# Calculated bulk modulus and estimated Vickers hardness of crystals that contain germanium

The 7 crystals that contain germanium below are listed with their bulk modulus and estimated Vickers hardness, computed by PET-OMat-S in UPET 0.3.1.

```
crystal           bulk modulus (GPa)  estimated Vickers hardness (GPa)
Si3Ge2SnN8 (C2)                200.4                              15.8
Si14GeC (P-4m2)                 91.0                               9.3
GeSn3C2 (Imm2)                  81.4                               7.1
SiGe (Pm)                       72.5                               7.9
Ge7C (P3m1)                     66.1                               6.6
SiGe4 (R-3m)                    61.2                               7.0
Si2Ge3Sn3 (P3m1)                48.9                               4.2
```

Extremes of bulk modulus: maximum 200.4 GPa (Si3Ge2SnN8), minimum 48.9 GPa (Si2Ge3Sn3). The table shows a broad positive relation between estimated Vickers hardness and bulk modulus: a higher estimated Vickers hardness usually accompanies a higher bulk modulus. An exception is SiGe: its estimated Vickers hardness is higher than that of GeSn3C2 (7.9 GPa against 7.1 GPa), yet its bulk modulus is lower (72.5 GPa against 81.4 GPa).